Densities of states near the Fermi level across crystals of three elements

Below you'll find densities of states near the Fermi level for 11 crystals of three elements. These are calculated values. I used FLEUR with PBE. I didn't relax the structures with the method used here. They had been relaxed with PBEsol beforehand. The mean atomic mass only depends on the formula. It isn't one of the calculated values.

```
crystal      structure  DOS within 0.2 eV of the Fermi level (states/eV per atom)  mean atomic mass (u)
Ti2NbAl5        P4/mmm                                                        0.5                    40
Co2NiSi        Heusler                                                        1.3                    51
Ni2PBr           P-6m2                                                        0.9                    57
Al5CuAg4         P-6m2                                                        0.3                    63
TaNb2C3          P-3m1                                                        0.3                    67
VW3N4            P-6m2                                                        0.4                    82
HfRuB            P-62m                                                        0.2                    97
Mn2PdPt          F-43m                                                        1.1                   103
MnGaPt    half-Heusler                                                        1.0                   107
TaWC              P3m1                                                        0.3                   126
TlNiSb2          P-4m2                                                        0.4                   127
```

HfRuB has the lowest density of states near the Fermi level here, 0.2 states/eV per atom. At the other end is Co2NiSi, with 1.3 states/eV per atom. Mean atomic mass and density of states near the Fermi level don't seem related here. Neither one tells you much about the other. Of these crystals, 3 contain nickel. Their mean density of states near the Fermi level is 0.9 states/eV per atom, against 0.5 states/eV per atom for the rest.